### Table of formation energy, density and volume per atom for crystals of space group Fd-3m

This table collects formation energy, density and volume per atom for 6 crystals of space group Fd-3m, all obtained from MS2 calculations in VASP 6.6.1.

```
crystal  formation energy (eV/atom)  density (g/cm³)  volume per atom (Å³)
MgAl                           0.04              2.2                 19.08
Si3P4                          0.00              3.0                 16.74
Si3N4                         -1.06              4.0                  8.23
Si3As4                         0.18              4.7                 19.39
Si3Sb4                         0.47              5.3                 25.41
AuPb4                          0.26             10.9                 31.31
```

Most crystals with a higher formation energy also show a larger volume per atom. One exception is Si3Sb4 against AuPb4: Si3Sb4 has the higher formation energy (0.47 eV/atom against 0.26 eV/atom), yet its volume per atom is smaller (25.41 Å³ against 31.31 Å³). Of all entries, AuPb4 has the largest volume per atom (31.31 Å³). The smallest belongs to Si3N4 (8.23 Å³).